Point defects in crystals that contain silicon: change in volume per atom and distance to the site's neighbours

Let's start with the table. It has 15 point defects in crystals that contain silicon, and the change in volume per atom and distance to the site's neighbours for each come from calculations with MACE-MPA-0 in MACE 0.3.16.

| crystal | crystal structure | defect | change in volume (%) | mean distance to neighbours (Å) |
|---|---|---|---|---|
| ZrHfSi2O8 | I-4m2 | Sb-doped, cell of 36 atoms | 3.697 | 1.87 |
| RuSi | P2_13 | 12.5% Fe | -1.514 | 2.66 |
| Si | P6_3/mmc | 6.25% N, −1.5% biaxial strain in the (0001) plane | -3.420 | 2.06 |
| NiSi | Pnma | 12.5% Ge | 1.666 | 2.48 |
| SiO2 | Ima2 | 6.25% N | 1.229 | 1.64 |
| ZrHfSi2 | Pmc2_1 | 25% W | -2.379 | 2.70 |
| TiPtSi | half-Heusler | Ir-doped, cell of 24 atoms | -0.144 | 2.54 |
| Si4Ge3C | P-43m | 6.25% Al | 0.337 | 2.03 |
| SnSiO4 | C222_1 | In-doped, cell of 24 atoms | 2.356 | 2.06 |
| Si5Ge3C2 | R3m | In-doped, cell of 30 atoms | 2.238 | 2.45 |
| SiC | P3m1 | Mo-doped, cell of 40 atoms | 1.270 | 2.01 |
| SiGe | I-4m2 | 16.7% As | -0.318 | 2.47 |
| Si2GeC | P6_3mc | 6.25% Ga | 0.823 | 2.10 |
| TiSiC2 | R3m | 3.85% P | 1.688 | 2.32 |
| NiSi2 | R-3m | 25% Sb, −2% biaxial strain in the (111) plane | 16.867 | 2.94 |

If you try to match change in volume per atom against distance to the site's neighbours, nothing systematic comes out here. The 3 crystals that contain oxygen have a mean distance to the site's neighbours of 1.86 Å, and the rest have one of 2.40 Å. Among these crystals, NiSi2 with 25% Sb has the largest distance to the site's neighbours, 2.94 Å, while SiO2 with 6.25% N has the smallest, 1.64 Å.